### Table of formation energy, maximum atomic spin moment and volume per atom for crystals of space group R3m that contain carbon

Here are 10 crystals of space group R3m that contain carbon with their formation energy, maximum atomic spin moment and volume per atom. The values were calculated with PBE, using VASP.

```json
[
  {"crystal": "TiCrCN", "formation energy (eV/atom)": -0.742, "max. spin moment of an atom (μB)": 2.03, "volume per atom (Å³)": 9.34},
  {"crystal": "Co23B3C3", "formation energy (eV/atom)": -0.020, "max. spin moment of an atom (μB)": 2.00, "volume per atom (Å³)": 9.57},
  {"crystal": "CrMoCN", "formation energy (eV/atom)": -0.118, "max. spin moment of an atom (μB)": 1.58, "volume per atom (Å³)": 9.68},
  {"crystal": "Mn23B3C3", "formation energy (eV/atom)": -0.149, "max. spin moment of an atom (μB)": 2.19, "volume per atom (Å³)": 9.80},
  {"crystal": "Fe23B3C3", "formation energy (eV/atom)": -0.066, "max. spin moment of an atom (μB)": 2.75, "volume per atom (Å³)": 10.05},
  {"crystal": "NbCrCN", "formation energy (eV/atom)": -0.508, "max. spin moment of an atom (μB)": 2.09, "volume per atom (Å³)": 10.05},
  {"crystal": "Nb4CrCN4", "formation energy (eV/atom)": -0.819, "max. spin moment of an atom (μB)": 2.35, "volume per atom (Å³)": 10.52},
  {"crystal": "HfCrCN", "formation energy (eV/atom)": -0.765, "max. spin moment of an atom (μB)": 2.40, "volume per atom (Å³)": 10.62},
  {"crystal": "Mn5Ga2C3", "formation energy (eV/atom)": -0.078, "max. spin moment of an atom (μB)": 2.21, "volume per atom (Å³)": 10.67},
  {"crystal": "ZrCrCN", "formation energy (eV/atom)": -0.710, "max. spin moment of an atom (μB)": 2.36, "volume per atom (Å³)": 10.80}
]
```

The maximum atomic spin moment is largest for Fe23B3C3 (2.75 μB) and smallest for CrMoCN (1.58 μB). There is a tendency for a larger volume per atom to go with a larger maximum atomic spin moment. It is a tendency, not a strict rule. Compare Mn5Ga2C3 with Fe23B3C3: the volume per atom is 10.67 Å³ for Mn5Ga2C3 and 10.05 Å³ for Fe23B3C3, so Mn5Ga2C3 has the larger volume per atom. Even so, its maximum atomic spin moment of 2.21 μB is smaller than the 2.75 μB of Fe23B3C3. Look at TiCrCN 2.03 μB, ZrCrCN 2.36 μB, HfCrCN 2.40 μB, where just one element goes down the periodic table within its group. The maximum atomic spin moment increases throughout.